Density of states near the Fermi level, maximum shift of a host atom, defect formation energy and outward shift of the neighbours of tin vacancies

In the table, 8 tin vacancies are given with their density of states near the Fermi level, maximum shift of a host atom, defect formation energy and outward shift of the neighbours, which were obtained from PBEsol calculations in VASP 6.6.1.

| crystal | crystal structure | defect | DOS within 0.4 eV of the Fermi level (states/eV per atom) | max. shift of a host atom (Å) | defect formation energy (eV) | mean outward shift of neighbours (Å) |
|---|---|---|---|---|---|---|
| Si2Sn3 | R-3m | Sn vacancy (site 3 of 3), cell of 29 atoms | 0.231 | 0.635 | 1.142 | -0.566 |
| ZnAg6Sn | Pmm2 | Sn vacancy, cell of 31 atoms | 0.292 | 0.071 | 1.183 | -0.056 |
| SnSb | rock salt | Sn vacancy, cell of 31 atoms | 0.519 | 0.013 | 1.261 | -0.013 |
| LiLaSnP2 | Pmmm | Sn vacancy, cell of 29 atoms | 0.317 | 0.312 | 0.107 | -0.143 |
| Si5Sn | P3m1 | Sn vacancy (site 1 of 2), cell of 35 atoms | 0.170 | 0.795 | 1.158 | -0.745 |
| SiSn | R3m | Sn vacancy (site 5 of 5), cell of 29 atoms | 0.216 | 2.588 | 0.101 | -0.802 |
| MgCu4Sn | F-43m | Sn vacancy, cell of 23 atoms | 0.327 | 0.304 | 2.280 | -0.049 |
| Nb2SnC | P6_3/mmc | Sn vacancy, cell of 31 atoms | 0.510 | 0.075 | 1.880 | -0.009 |

In general, the defect formation energy is higher where the outward shift of the neighbours is larger. An exception is found for the Sn vacancy in LiLaSnP2 and the Sn vacancy in Si5Sn: the outward shift of the neighbours of the Sn vacancy in LiLaSnP2 is larger (-0.143 Å against -0.745 Å), yet its defect formation energy is lower (0.107 eV against 1.158 eV).

In the defect energies, the defects are neutral and the atoms are exchanged with the pure elements.